I computed the surface energy and mean nearest-neighbour distance of 7 films with (100) faces at the MACE-MPA-0 level with MACE 0.3.16, and the table below summarizes the values.

```
crystal        crystal structure    film  surface energy (J/m²)  mean nearest-neighbour distance (Å)
SnPb2Se3(100)             I4/mmm   8.6 Å                   0.19                                2.861
Ti2O3(100)                  Pnma   7.9 Å                   0.43                                2.000
In2O3(100)                  C2/m  19.3 Å                   0.51                                2.094
In3AsP2(100)               I-4m2   6.4 Å                   0.54                                2.561
HfVO4(100)               P-42_1m   9.3 Å                   0.74                                1.901
FeSe2(100)                  Pnnm   9.4 Å                   1.16                                2.290
Co6Pd(100)                  C2/m  12.6 Å                   2.22                                2.444
```

In this table I see no clear relation between the mean nearest-neighbour distance and the surface energy. The surface energy ranges from 0.19 J/m² for SnPb2Se3(100) to 2.22 J/m² for Co6Pd(100).